### Computed minimum direct gap, ionisation energy and electron affinity for films with (11-20) faces

The minimum direct gap, ionisation energy and electron affinity of 12 films with (11-20) faces were computed at the HSE06 level with VASP 6.6.1. The table below gives the results. The geometries came from an earlier relaxation with PBE.

```
crystal	crystal structure	film	minimum direct gap (eV)	ionisation energy (eV)	electron affinity (eV)
In6BiSb3As2(11-20)	–	7 Å, As at the surface	0.9	5.013	4.21
KYS2(11-20)	R-3m	6.1 Å	2.8	4.885	2.04
AlBSbAs(11-20)	R3m	3.9 Å	2.0	5.711	3.75
MgAl2N2(11-20)	R-3m	6.1 Å	1.7	4.316	2.78
Al3As2P(11-20)	P3m1	8.0 Å	2.1	5.957	4.04
CuAgCl2(11-20)	P3m1	5.9 Å	3.1	6.783	3.64
CdHgS2(11-20)	R3m	8.4 Å	2.0	6.412	4.41
SiGe(11-20)	wurtzite	11.9 Å, H-capped	2.2	4.892	3.08
AlIn2SbAs2(11-20)	P3m1	4.4 Å	2.2	5.599	3.43
Al4GaP5(11-20)	R3m	5.8 Å	1.2	6.063	4.92
Na3I2Cl(11-20)	P-3m1	6.6 Å	4.1	6.261	2.18
SnPbTe2(11-20)	R-3m	9.2 Å	1.2	4.940	3.76
```

Where the minimum direct gap was larger, the electron affinity was usually smaller. Al3As2P(11-20) and MgAl2N2(11-20) went against this tendency. Al3As2P(11-20) had the larger minimum direct gap (2.1 eV against 1.7 eV), yet its electron affinity (4.04 eV) was larger than that of MgAl2N2(11-20) (2.78 eV). Across the table, the electron affinity ranged from 2.04 eV for KYS2(11-20) to 4.92 eV for Al4GaP5(11-20).